# Table of Debye temperature, elastic constant C44 and minimum optical phonon frequency for crystals of space group P2_13

Below you will find 16 crystals of space group P2_13, each with its Debye temperature, elastic constant C44 and minimum optical phonon frequency as calculated in UPET 0.3.1 with PET-OMAD-S.

\begin{tabular}{lrrr}
\hline
crystal & elastic Debye temperature (K) & C44 (GPa) & min. optical phonon at Γ (cm⁻¹) \\
\hline
AlCo & 521.70 & 69 & 128.96 \\
TcSi & 504.17 & 120 & 126.50 \\
RuSi & 468.61 & 118 & 138.14 \\
AlRu & 438.94 & 80 & 109.50 \\
NiAsS & 436.22 & 57 & 110.70 \\
ZrSO & 430.69 & 55 & 132.07 \\
Al2AsP & 426.81 & 43 & 84.44 \\
ReSi & 377.17 & 130 & 100.68 \\
NiSbS & 373.34 & 54 & 88.94 \\
HfSO & 353.90 & 60 & 100.93 \\
AlPt & 323.34 & 67 & 89.63 \\
SnSO & 286.91 & 25 & 106.27 \\
PdSbS & 278.62 & 33 & 67.19 \\
NiBiSe & 257.57 & 39 & 62.15 \\
PdBiSe & 209.03 & 28 & 47.12 \\
Na3PSe3 & 204.28 & 11 & 50.51 \\
\hline
\end{tabular}

The minimum optical phonon frequency ranges from 47.12 cm⁻¹ for PdBiSe up to 138.14 cm⁻¹ for RuSi. As a rough guide, the crystals whose Debye temperature is higher are mostly also the ones whose minimum optical phonon frequency is higher. An example that does not fit is Al2AsP, whose Debye temperature of 426.81 K is higher than the 286.91 K of SnSO, while its minimum optical phonon frequency, at 84.44 cm⁻¹, is lower than the 106.27 cm⁻¹ of SnSO.